## Calculated density and volume per atom of crystals of space group R-3m

The table below lists the density and volume per atom of 17 crystals of space group R-3m, as calculated with PBE in the unnamed code. The mean atomic mass is not a calculated result. It follows directly from the chemical formula.

```
crystal   mean atomic mass (u)  density (g/cm³)  volume per atom (Å³)
Cs2Cl                    100.4              2.9                 56.65
SrTe7                    122.6              5.0                 40.42
SrCaTe2                   95.7              4.5                 35.23
Rb2ClF                    56.3              3.1                 29.98
LaSc2I                    88.9              5.1                 28.77
BaNb2                    107.7              6.9                 25.88
W3Sn2P                   136.7              9.1                 24.89
Y2MgC2                    45.2              3.8                 19.71
Si5Ge2                    40.8              3.5                 19.51
Ti2Si3                    36.0              3.9                 15.39
Zn6O                      58.3              6.7                 14.37
NaH                       12.0              1.4                 14.22
Hf4N2O                   108.3             13.3                 13.55
NaH2                       8.3              1.2                 11.57
Be2Ga2C3                  27.6              4.0                 11.51
GdO4                      44.2              6.6                 11.20
Be                         9.0              1.9                  7.90
```

For most pairs of crystals in the table, the one whose volume per atom is larger also has the higher mean atomic mass. The tendency does not hold for Rb2ClF and Hf4N2O. Here the crystal with the larger volume per atom is Rb2ClF (29.98 Å³ against 13.55 Å³), but the mean atomic mass of Rb2ClF (56.3 u) is lower than that of Hf4N2O (108.3 u). Among all entries, Cs2Cl shows the largest volume per atom and Be the smallest volume per atom, with values of 56.65 Å³ and 7.90 Å³ respectively. A mean volume per atom of 13.04 Å³ is found for the 3 crystals that contain oxygen, and one of 24.40 Å³ for the remaining crystals.

The densities here are likely slightly too low, since PBE usually gives volumes slightly larger than measured.